For 6 films with (110) faces, the work function, surface energy and mean nearest-neighbour distance were calculated with PBE, using VASP 6.6.1, and are collected in the table below.

```
crystal,crystal structure,film,work function (eV),surface energy (J/m²),mean nearest-neighbour distance (Å)
WB(110),I4_1/amd,4.4 Å,4.7,2.4,2.0461
AlW2Si3(110),P4mm,4.6 Å,4.5,2.1,2.5613
Nb3ZnNi(110),I4mm,7.0 Å,4.5,1.9,2.6499
GaInPt(110),half-Heusler,8.8 Å,4.3,0.8,2.6218
LiMg2Ag(110),Heusler,4.7 Å,3.5,0.7,2.8242
SnS2(110),Pa-3,9.0 Å,5.4,-0.1,2.4220
```

On the whole, the mean nearest-neighbour distance and the work function move in opposite directions: where the mean nearest-neighbour distance is larger, the work function is mostly smaller. Compare Nb3ZnNi(110) with GaInPt(110): the mean nearest-neighbour distance is larger for Nb3ZnNi(110) (2.6499 Å) than for GaInPt(110) (2.6218 Å), while the work function of Nb3ZnNi(110) (4.5 eV) is larger than that of GaInPt(110) (4.3 eV). This is an exception to the tendency. With 5.4 eV, the work function of SnS2(110) is the largest in the table. The work function of LiMg2Ag(110), 3.5 eV, is the smallest.